Table of band gap, ionisation energy and surface energy for films that contain aluminium

The table lists the band gap, ionisation energy and surface energy of 15 films that contain aluminium, all calculated with PBE in GPAW.

| crystal | crystal structure | film | band gap (eV) | ionisation energy (eV) | surface energy (J/m²) |
|---|---|---|---|---|---|
| NaLiAl2S4(11-20) | P3m1 | 9.6 Å | 2.305 | 5.79 | 0.0 |
| AlAgSe2(110) | I-42d | 4.3 Å | 2.586 | 6.14 | 0.3 |
| AlGa3Bi2As2(010) | Cm | 4.3 Å | 1.145 | 4.83 | 0.3 |
| AlIn2Sb3(100) | I-4m2 | 4.6 Å | 1.049 | 4.86 | 0.3 |
| AlInO3(100) | C2/m | 6.4 Å | 2.498 | 6.71 | 0.4 |
| AlIn2SbAs2(100) | Imm2 | 8.7 Å | 0.909 | 4.86 | 0.4 |
| Al2GaSbAs2(11-20) | P3m1 | 4.2 Å | 1.671 | 5.35 | 0.4 |
| Ga3AlAs4(11-20) | P3m1 | 6.1 Å | 0.907 | 5.35 | 0.6 |
| AlGa5As6(010) | Cm | 6.1 Å | 0.381 | 5.13 | 0.6 |
| Al5As2P3(100) | Imm2 | 4.0 Å | 2.196 | 5.72 | 0.7 |
| AlGaInP3(11-20) | P3m1 | 6.0 Å | 0.679 | 5.43 | 0.8 |
| Al2AsP(010) | Cm | 9.9 Å | 0.922 | 5.51 | 0.8 |
| AlAuO2(10-10) | P6_3/mmc | 12.7 Å | 0.258 | 4.89 | 0.8 |
| AlIn5N6(10-10) | P31m | 15.8 Å | 0.476 | 5.32 | 1.3 |
| GaAlN2(100) | Pmn2_1 | 7.9 Å | 2.108 | 5.74 | 2.1 |

No crystal in the table exceeds AlInO3(100) in ionisation energy (6.71 eV), and none falls below AlGa3Bi2As2(010) (4.83 eV). Sorting the table by ionisation energy shows the band gap increasing for the most part. A departure from this is found for AlGaInP3(11-20) and AlGa3Bi2As2(010). Although the ionisation energy of AlGaInP3(11-20) is higher (5.43 eV versus 4.83 eV), its band gap is smaller (0.679 eV versus 1.145 eV). Another exception is found for AlIn5N6(10-10) and AlIn2Sb3(100). The ionisation energy of AlIn5N6(10-10) (5.32 eV) is higher than that of AlIn2Sb3(100) (4.86 eV), whereas the band gap of AlIn5N6(10-10), at 0.476 eV, is smaller than the 1.049 eV obtained for AlIn2Sb3(100).